Let's start with the table. It has 10 point defects in crystals that contain indium, and the outward shift of the neighbours and maximum shift of a host atom for each come from calculations with PBEsol in VASP.

| crystal | crystal structure | defect | mean outward shift of neighbours (Å) | max. shift of a host atom (Å) |
|---|---|---|---|---|
| YScInN3 | P3m1 | Sc-on-Y antisite, cell of 24 atoms | -0.06 | 0.07 |
| AlIn2Sb3 | P3m1 | Sb vacancy (next to 3 Al and 1 In), cell of 23 atoms | -0.38 | 1.40 |
| GaInAsN | P3m1 | N-on-As antisite (next to 3 Ga and 1 In), cell of 36 atoms | -0.37 | 0.67 |
| ScInO3 | R32 | Sc-on-In antisite, cell of 40 atoms | -0.05 | 0.07 |
| In5As2P3 | Imm2 | P vacancy (site 2 of 2), cell of 29 atoms | -0.28 | 0.38 |
| In4AsP3 | Amm2 | P-on-As antisite, cell of 32 atoms | -0.06 | 0.07 |
| AlGaInSb3 | Cm | Ga-on-In antisite (site 1 of 2), cell of 24 atoms | -0.12 | 0.13 |
| Al2GaIn2As5 | R3m | Ga-on-Al antisite (site 2 of 2), cell of 30 atoms | 0.00 | 0.00 |
| AlGaIn2AsP3 | Amm2 | P-on-As antisite, cell of 32 atoms | -0.06 | 0.06 |
| In2AsP | P-4m2 | P-on-As antisite, cell of 32 atoms | -0.06 | 0.06 |

Among these crystals, the Ga-on-Al antisite in Al2GaIn2As5 has the largest outward shift of the neighbours, 0.00 Å, while the Sb vacancy in AlIn2Sb3 has the smallest, -0.38 Å. If you sort by maximum shift of a host atom, the outward shift of the neighbours mostly goes down, so a larger maximum shift of a host atom tends to come with a smaller outward shift of the neighbours. Against the trend, the Sc-on-In antisite in ScInO3 has a larger maximum shift of a host atom than the P-on-As antisite in AlGaIn2AsP3, 0.07 Å against 0.06 Å, and an outward shift of the neighbours that is larger, -0.05 Å against -0.06 Å.